Results for crystals that contain aluminium: elastic constant C33 and elastic constant C11

The table below lists the elastic constant C33 and elastic constant C11 of 11 crystals that contain aluminium, all calculated with SevenNet-l3i5+D3(BJ) in SevenNet.

```
crystal	C33 (GPa)	C11 (GPa)
Sc4AlN5 (I4/mmm)	414	421.2
Sc5Al3N8 (R-3m)	464	391.6
Al5GaN6 (P31m)	364	363.9
AlInO3 (R32)	283	346.7
LaAl2BiO6 (P4/mmm)	340	313.9
LaSc2AlO6 (R3)	239	310.1
ScAl2InO6 (P-3m1)	306	299.9
Y3AlO6 (R3)	163	282.1
Sc3Zn2AlO8 (R-3m)	273	265.3
Zn2AlAgS4 (I-42m)	92	96.5
AlSbTeSe2 (R3m)	45	57.5
```

The highest elastic constant C11 in this set belongs to Sc4AlN5 (421.2 GPa). The lowest belongs to AlSbTeSe2 (57.5 GPa). There is a general trend in the table for the elastic constant C11 to be higher where the elastic constant C33 is higher.

One exception is Sc5Al3N8. Its elastic constant C33 is higher than that of Sc4AlN5 (464 GPa against 414 GPa), yet its elastic constant C11 is lower (391.6 GPa against 421.2 GPa). The 3 crystals that contain nitrogen have a mean elastic constant C11 of 392.2 GPa. The others average 246.5 GPa.

Keep in mind that these results say nothing about whether each crystal can be made. Some are known only from calculations.